# Calculated maximum shift of a host atom and defect formation energy of carbon interstitials in crystals that contain boron

The table lists the maximum shift of a host atom and defect formation energy of 9 carbon interstitials in crystals that contain boron, calculated with PET-OMat-S in UPET.

| crystal | crystal structure | defect | max. shift of a host atom (Å) | defect formation energy (eV) |
|---|---|---|---|---|
| Mo2BC | R-3m | C interstitial, cell of 29 atoms | 1.80 | 1.410 |
| RuReB4 | P-6m2 | C interstitial, cell of 25 atoms | 0.87 | 5.291 |
| MgAl3B8 | Pmmm | C interstitial, cell of 49 atoms | 0.75 | 2.944 |
| YB6 | Pm-3m | C interstitial, cell of 29 atoms | 0.53 | 3.459 |
| YB2 | P6/mmm | C interstitial, −1% biaxial strain in the (0001) plane, cell of 37 atoms | 0.46 | 1.140 |
| Co23B6 | Fm-3m | C interstitial, cell of 30 atoms | 0.45 | 1.069 |
| MnB2 | P6/mmm | C interstitial, cell of 25 atoms | 0.39 | 4.622 |
| RhB | NiAs type | C interstitial, cell of 33 atoms | 0.32 | 3.970 |
| Fe3CoB4 | Amm2 | C interstitial, cell of 25 atoms | 0.18 | 3.284 |

Of the crystals in the table, the C interstitial in Mo2BC has the largest maximum shift of a host atom (1.80 Å) and the C interstitial in Fe3CoB4 has the smallest maximum shift of a host atom (0.18 Å). No clear connection between the defect formation energy and the maximum shift of a host atom can be read from this table.

Defect energies here are for neutral defects, with atoms exchanged with the pure elements.